# Calculated volume per atom and transverse speed of sound for crystals that contain phosphorus

This table collects calculated volume per atom and transverse speed of sound for 12 crystals that contain phosphorus. The calculations used optB88-vdW and were carried out in CP2K 2026.2.

```json
[
  {"crystal": "AlIn2Sb2P", "structure": "I-4m2", "volume per atom (Å³)": 31.10, "transverse speed of sound (km/s)": 2.28},
  {"crystal": "AlGa3Sb3P", "structure": "R3m", "volume per atom (Å³)": 27.81, "transverse speed of sound (km/s)": 2.58},
  {"crystal": "Al2Ga2Sb3P", "structure": "Cmm2", "volume per atom (Å³)": 27.72, "transverse speed of sound (km/s)": 2.70},
  {"crystal": "Al3GaSb3P", "structure": "R3m", "volume per atom (Å³)": 27.65, "transverse speed of sound (km/s)": 2.84},
  {"crystal": "ZnGeSbP", "structure": "I2_12_12_1", "volume per atom (Å³)": 25.26, "transverse speed of sound (km/s)": 2.55},
  {"crystal": "GaP", "structure": "zinc blende", "volume per atom (Å³)": 21.06, "transverse speed of sound (km/s)": 3.55},
  {"crystal": "PdP2", "structure": "Pa-3", "volume per atom (Å³)": 16.30, "transverse speed of sound (km/s)": 3.93},
  {"crystal": "PtP2", "structure": "Pa-3", "volume per atom (Å³)": 16.14, "transverse speed of sound (km/s)": 3.67},
  {"crystal": "TaP", "structure": "I4_1md", "volume per atom (Å³)": 15.98, "transverse speed of sound (km/s)": 3.25},
  {"crystal": "Al2PN", "structure": "P3m1", "volume per atom (Å³)": 15.26, "transverse speed of sound (km/s)": 4.87},
  {"crystal": "Ag2AsPN4", "structure": "I-4", "volume per atom (Å³)": 12.33, "transverse speed of sound (km/s)": 2.99},
  {"crystal": "BP", "structure": "wurtzite", "volume per atom (Å³)": 11.83, "transverse speed of sound (km/s)": 7.47}
]
```

BP shows the highest transverse speed of sound in the table (7.47 km/s). The lowest transverse speed of sound belongs to AlIn2Sb2P (2.28 km/s). In general, a larger volume per atom goes with a lower transverse speed of sound in this table. Compare PdP2 and Ag2AsPN4: the volume per atom is 16.30 Å³ for PdP2 and 12.33 Å³ for Ag2AsPN4, so PdP2 has the larger volume per atom. Its transverse speed of sound is nevertheless higher, at 3.93 km/s against 2.99 km/s. Averaged over the 5 crystals that contain antimony, the transverse speed of sound is 2.59 km/s. For the rest of the table the mean is 4.25 km/s.